Worked example with point defects in crystals that contain tungsten and their defect formation energy, outward shift of the neighbours and maximum shift of a host atom

In this example we computed the defect formation energy, outward shift of the neighbours and maximum shift of a host atom of 11 point defects in crystals that contain tungsten. Every calculation used PET-OMat-S+D3(BJ) and was run in UPET.

\begin{tabular}{lrrrrr}
\hline
crystal & crystal structure & defect & defect formation energy (eV) & mean outward shift of neighbours (Å) & max. shift of a host atom (Å) \\
\hline
W2SeS3 & P3m1 & Se-on-W antisite (next to 6 S), cell of 24 atoms & 5.599 & 0.09 & 0.13 \\
W3MoSe7S & P3m1 & Se-on-W antisite (site 2 of 3), cell of 36 atoms & 4.668 & 0.12 & 0.17 \\
W2Mo2Se7S & P3m1 & S-on-W antisite (next to 3 S and 3 Se), cell of 36 atoms & 4.495 & 0.06 & 0.10 \\
W2Mo2Se5S3 & P3m1 & S-on-Mo antisite (next to 6 Se), cell of 36 atoms & 4.469 & 0.07 & 0.10 \\
W2TeSe3 & P3m1 & Te-on-W antisite (next to 6 Se), cell of 24 atoms & 4.306 & 0.17 & 0.23 \\
W2TeS3 & P3m1 & S vacancy (site 2 of 3), cell of 23 atoms & 3.784 & -0.11 & 0.12 \\
WTeSe & P-6m2 & Se-on-W antisite (next to 6 Se), cell of 24 atoms & 3.571 & 0.11 & 0.17 \\
WMo3Se8 & P-6m2 & Se vacancy (site 3 of 4), cell of 35 atoms & 3.259 & 0.01 & 0.08 \\
WMoS4 & P-6m2 & S vacancy (next to 3 Mo), −3\% biaxial strain in the (0001) plane, cell of 23 atoms & 3.097 & -0.01 & 0.04 \\
WMo3Se3S5 & P3m1 & W-on-Mo antisite (site 3 of 3), cell of 36 atoms & 0.296 & 0.00 & 0.01 \\
WSeS & Cm & S-on-Se antisite (site 1 of 4), cell of 24 atoms & -0.566 & -0.02 & 0.03 \\
\hline
\end{tabular}

When we sorted the crystals by outward shift of the neighbours, the maximum shift of a host atom mostly rose along with it: where the outward shift of the neighbours was larger, the maximum shift of a host atom was usually larger too. Not all crystals followed this. Compared with the S vacancy in W2TeS3, the Se vacancy in WMo3Se8 had a larger outward shift of the neighbours, 0.01 Å against −0.11 Å, and still a smaller maximum shift of a host atom, 0.08 Å against 0.12 Å. The 8 crystals that contain sulfur had a mean outward shift of the neighbours of 0.02 Å. For the other crystals the mean was 0.10 Å. The largest outward shift of the neighbours in the table belonged to the Te-on-W antisite in W2TeSe3, with 0.17 Å, and the smallest to the S vacancy in W2TeS3, with −0.11 Å. We kept every defect neutral, and we calculated the defect energies for atoms exchanged with the pure elements.